The elastic constant C11 and volume per atom in the following table are calculated values. They were obtained with SevenNet-0 in SevenNet 0.13.0 for 17 crystals that contain indium.

```json
[
  {"crystal": "In5As2P3", "structure": "I-4m2", "C11 (GPa)": 90.00, "volume per atom (Å³)": 27.5},
  {"crystal": "Li6AlIn5", "structure": "P3m1", "C11 (GPa)": 46.95, "volume per atom (Å³)": 19.8},
  {"crystal": "InCuF4", "structure": "R-3m", "C11 (GPa)": 127.24, "volume per atom (Å³)": 12.8},
  {"crystal": "Ga2In3As3N2", "structure": "R3m", "C11 (GPa)": 35.25, "volume per atom (Å³)": 21.8},
  {"crystal": "LaIn", "structure": "CsCl type", "C11 (GPa)": 46.78, "volume per atom (Å³)": 31.0},
  {"crystal": "Al2GaIn2P5", "structure": "R3m", "C11 (GPa)": 113.06, "volume per atom (Å³)": 23.0},
  {"crystal": "AlInSe3", "structure": "R-3", "C11 (GPa)": 85.60, "volume per atom (Å³)": 23.9},
  {"crystal": "In2O3", "structure": "R-3", "C11 (GPa)": 234.39, "volume per atom (Å³)": 14.1},
  {"crystal": "AlIn2Bi3", "structure": "P3m1", "C11 (GPa)": 45.93, "volume per atom (Å³)": 38.1},
  {"crystal": "InCo4P", "structure": "P-6m2", "C11 (GPa)": 169.29, "volume per atom (Å³)": 12.1},
  {"crystal": "HfTaIn2Si2", "structure": "P-3m1", "C11 (GPa)": 111.55, "volume per atom (Å³)": 19.0},
  {"crystal": "AlInO3", "structure": "cubic perovskite", "C11 (GPa)": 268.36, "volume per atom (Å³)": 10.3},
  {"crystal": "Sc3InN4", "structure": "Pm-3m", "C11 (GPa)": 324.83, "volume per atom (Å³)": 11.9},
  {"crystal": "MgIn2SnO6", "structure": "P-6m2", "C11 (GPa)": 175.80, "volume per atom (Å³)": 13.1},
  {"crystal": "GaIn3Sb2As2", "structure": "P3m1", "C11 (GPa)": 52.09, "volume per atom (Å³)": 31.4},
  {"crystal": "TiGaInAs3", "structure": "P3m1", "C11 (GPa)": 64.06, "volume per atom (Å³)": 25.6},
  {"crystal": "InBi", "structure": "zinc blende", "C11 (GPa)": 43.11, "volume per atom (Å³)": 40.2}
]
```

In most cases, the crystals whose volume per atom is larger are those whose elastic constant C11 is lower. GaIn3Sb2As2 and Ga2In3As3N2 go against this tendency. The volume per atom is 31.4 Å³ for GaIn3Sb2As2 and 21.8 Å³ for Ga2In3As3N2, so it is larger for GaIn3Sb2As2, but the elastic constant C11 of GaIn3Sb2As2 is higher: 52.09 GPa compared with 35.25 GPa. The elastic constant C11 ranges from 35.25 GPa for Ga2In3As3N2 to 324.83 GPa for Sc3InN4.